# Crystals of two elements: calculated formation energy, density and volume per atom

For 10 crystals of two elements we collect here the formation energy, density and volume per atom, obtained from calculations with MACE-MPA-0 in MACE.

```json
[
  {"crystal": "PtIr", "structure": "R-3m", "formation energy (eV/atom)": 0.08, "density (g/cm³)": 21.555, "volume per atom (Å³)": 14.92},
  {"crystal": "Os3Ge", "structure": "P6_3/mmc", "formation energy (eV/atom)": 0.38, "density (g/cm³)": 18.873, "volume per atom (Å³)": 14.15},
  {"crystal": "Ta5N6", "structure": "P6_3/mcm", "formation energy (eV/atom)": -1.21, "density (g/cm³)": 13.329, "volume per atom (Å³)": 11.20},
  {"crystal": "TaNi2", "structure": "I4/mmm", "formation energy (eV/atom)": -0.33, "density (g/cm³)": 12.338, "volume per atom (Å³)": 13.38},
  {"crystal": "TiAu", "structure": "Pmma", "formation energy (eV/atom)": -0.37, "density (g/cm³)": 11.947, "volume per atom (Å³)": 17.02},
  {"crystal": "Nb3Ir", "structure": "Pm-3n", "formation energy (eV/atom)": -0.42, "density (g/cm³)": 11.257, "volume per atom (Å³)": 17.37},
  {"crystal": "CoCu", "structure": "Pmm2", "formation energy (eV/atom)": 0.14, "density (g/cm³)": 8.894, "volume per atom (Å³)": 11.43},
  {"crystal": "V2Co", "structure": "antifluorite", "formation energy (eV/atom)": 0.34, "density (g/cm³)": 6.286, "volume per atom (Å³)": 14.16},
  {"crystal": "TiC", "structure": "rock salt", "formation energy (eV/atom)": -0.88, "density (g/cm³)": 4.891, "volume per atom (Å³)": 10.17},
  {"crystal": "TiAl", "structure": "Amm2", "formation energy (eV/atom)": -0.28, "density (g/cm³)": 3.793, "volume per atom (Å³)": 16.39}
]
```

In this set, no crystal exceeds Nb3Ir in volume per atom (17.37 Å³), and none falls below TiC (10.17 Å³). Knowing the volume per atom of a crystal here tells us little about its formation energy, since the two do not appear to be related in any clear way.